### Films that contain sulfur: calculated minimum direct gap and mean nearest-neighbour distance

The table below lists the minimum direct gap and mean nearest-neighbour distance of 7 films that contain sulfur, all calculated with PBEsol in CP2K 2026.2.

```
crystal         crystal structure                     film  minimum direct gap (eV)  mean nearest-neighbour distance (Å)
SnPbSeS(11-20)                R3m                    6.4 Å                     0.71                                 2.67
TiSnS4(110)                  Imma                    5.1 Å                     0.58                                 2.36
Pb2SeS(100)                Pmn2_1                    4.3 Å                     1.77                                 2.79
SrS(001)                        –  15 Å, Sr at the surface                     2.26                                 2.97
BaSn2PbS4(010)                  –  12 Å, Pb at the surface                     1.61                                 2.69
Sr3Cd2S5(001)                   –  15 Å, Cd at the surface                     0.94                                 2.80
Rh2S3(0001)                  R-3c                   10.6 Å                     0.50                                 2.28
```

The largest minimum direct gap in the table was found for SrS(001) (2.26 eV), the smallest minimum direct gap for Rh2S3(0001) (0.50 eV). Crystals with a larger mean nearest-neighbour distance mostly had a larger minimum direct gap as well. The tendency did not hold for Sr3Cd2S5(001) and Pb2SeS(100). Although the mean nearest-neighbour distance of Sr3Cd2S5(001) was larger (2.80 Å, compared with 2.79 Å), its minimum direct gap came out smaller (0.94 eV, compared with 1.77 eV). With a mean nearest-neighbour distance of 2.67 Å for SnPbSeS(11-20) and 2.69 Å for BaSn2PbS4(010), the two crystals were close in mean nearest-neighbour distance, yet their minimum direct gap came out clearly apart, at 0.71 eV and 1.61 eV.